Using PBEsol in GPAW, the minimum direct gaps were calculated for 11 crystals that contain phosphorus, and the results are tabulated below. All structures were relaxed with PBE before these calculations. Mean atomic masses are given for reference and follow from the formulae.

| crystal | structure | mean atomic mass (u) | minimum direct gap (eV) |
|---|---|---|---|
| Ga4In4As3P5 | Cm | 70 | 0.2 |
| Mg3Cd3P4 | P-42m | 53 | 0.2 |
| Ga6As5P | Cm | 69 | 0.4 |
| GaInP2 | P-4m2 | 62 | 0.7 |
| AlGa3As2P2 | P3m1 | 56 | 0.8 |
| B2PN | R3m | 17 | 1.3 |
| SiPSe3 | P2_1/c | 59 | 1.3 |
| Al2InP3 | P3m1 | 44 | 1.7 |
| LiMgP | P4/nmm | 21 | 1.7 |
| AlP | zinc blende | 29 | 3.0 |
| YPO4 | I4_1/amd | 31 | 5.9 |

On the whole, the mean atomic mass falls as the minimum direct gap rises. For YPO4 and B2PN the order is different: YPO4 has the larger minimum direct gap (5.9 eV versus 1.3 eV), while its mean atomic mass (31 u) is higher than that of B2PN (17 u). A further exception is GaInP2 against Mg3Cd3P4. GaInP2 has the larger minimum direct gap (0.7 eV against 0.2 eV), yet its mean atomic mass, at 62 u, is higher than the 53 u of Mg3Cd3P4. The mean minimum direct gap is 0.5 eV over the 4 crystals that contain gallium and 2.2 eV over the remainder.